Listed below are 13 crystals of three elements with their maximum atomic spin moment and band gap, as calculated with SCAN in VASP. The crystal structures had been relaxed beforehand with rev-vdW-DF2.

\begin{tabular}{lrr}
\hline
crystal & max. spin moment of an atom (μB) & band gap (eV) \\
\hline
Re2SeS3 (P3m1) & 0.00 & 0.0 \\
ReMoSe4 (P-6m2) & 0.00 & 0.0 \\
VClO (P2/c) & 1.70 & 0.3 \\
NiH2O2 (C2/m) & 1.70 & 2.7 \\
Ag2ReCl6 (R-3) & 2.38 & 1.3 \\
CrSeS (P3m1) & 2.73 & 0.0 \\
CrClO (P2/c) & 2.80 & 2.7 \\
CrSBr (Pmmn) & 2.99 & 1.3 \\
FeClO (P2/c) & 3.95 & 1.1 \\
MnPTe3 (C2/m) & 3.98 & 0.0 \\
MnPS3 (C2/m) & 4.41 & 0.6 \\
Mn2Sb2O5 (P-3m1) & 4.51 & 0.0 \\
MnH2O2 (C2/m) & 4.55 & 1.5 \\
\hline
\end{tabular}

The 3 crystals that contain rhenium had a mean maximum atomic spin moment of 0.79 μB, the others a mean of 3.33 μB. The band gap and the maximum atomic spin moment showed no evident connection among these crystals.